# A table of electron affinity, ionisation energy and band gap for films with (010) faces that contain oxygen

For 16 films with (010) faces that contain oxygen, the electron affinity, ionisation energy and band gap were calculated with PBEsol in SIESTA 5.4.2, and the results are collected below. All structures had been relaxed with PBE before the properties were calculated with a different method.

```
crystal         crystal structure    film  electron affinity (eV)  ionisation energy (eV)  band gap (eV)
In2O3(010)                   Pbcn  11.2 Å                     6.1                     6.3          0.162
HfSiO4(010)                  Cmmm   9.8 Å                     5.8                     6.8          0.994
TiSiO4(010)                  Cmmm  12.7 Å                     6.6                     7.6          1.056
GeSnO4(010)                P2_1/c   9.4 Å                     6.6                     7.8          1.275
HfSnO4(010)                  Cmmm  13.8 Å                     5.7                     7.2          1.513
Ta2O5(010)                   Pmmn   6.6 Å                     3.8                     5.5          1.703
Sc2TaNbO8(010)               Cmmm  10.4 Å                     5.1                     7.0          1.841
SiGeO4(010)                  Cmmm  12.4 Å                     5.9                     7.9          1.943
Sr2ZnWO6(010)              P2_1/c   8.5 Å                     3.3                     5.4          2.148
Si2N2O(010)                Cmc2_1   5.5 Å                     3.8                     6.4          2.563
TiO2(010)                    Pbca   9.3 Å                     5.1                     7.7          2.586
ZrTiO4(010)              P2_12_12  10.3 Å                     3.7                     6.6          2.874
Li2ZrO3(010)                 C2/c   9.1 Å                     2.4                     5.4          2.978
Sc2TiSiO7(010)                 Cm   4.4 Å                     2.1                     5.1          3.079
ZrHfO4(010)                    Pc  15.2 Å                     3.5                     6.9          3.351
YTaO4(010)                   P2/c  16.6 Å                     3.4                     7.4          3.981
```

At 3.981 eV, the band gap of YTaO4(010) is the largest in the table. At the other end stands In2O3(010), whose band gap of 0.162 eV is the smallest. Crystals with a larger band gap tend to have a smaller electron affinity.

Not every pair fits, however. Compared with Sr2ZnWO6(010), ZrTiO4(010) has the larger band gap, 2.874 eV against 2.148 eV, and still its electron affinity of 3.7 eV is larger than the 3.3 eV of Sr2ZnWO6(010). The same departure appears when GeSnO4(010) is set against HfSiO4(010), since GeSnO4(010) has the larger band gap of the two (1.275 eV versus 0.994 eV) while its electron affinity is larger, at 6.6 eV as opposed to 5.8 eV.